Below are the calculated density and band gap of 10 crystals of space group R-3m that contain sulfur. All values come from r2SCAN calculations in the unnamed code.

```
crystal,density (g/cm³),band gap (eV)
MnS,4.19,1.7
Ba2SeS,4.59,2.4
Te2S3,4.68,0.0
Ba2TeS,4.72,2.0
MoS2,4.72,0.0
Mg2SO,3.02,1.6
LaAgS2,5.54,2.6
Ge2TeS,5.49,0.3
BaCaS2,3.60,2.5
SbS,5.60,0.0
```

A plot of the band gap against the density would show no clear trend for this set. A similar density does not imply a similar band gap: LaAgS2 and SbS have 5.54 g/cm³ and 5.60 g/cm³ in the first, but 2.6 eV and 0.0 eV in the second. Of the crystals in the table, 3 contain barium. Their mean band gap is 2.3 eV, while the others average 0.9 eV.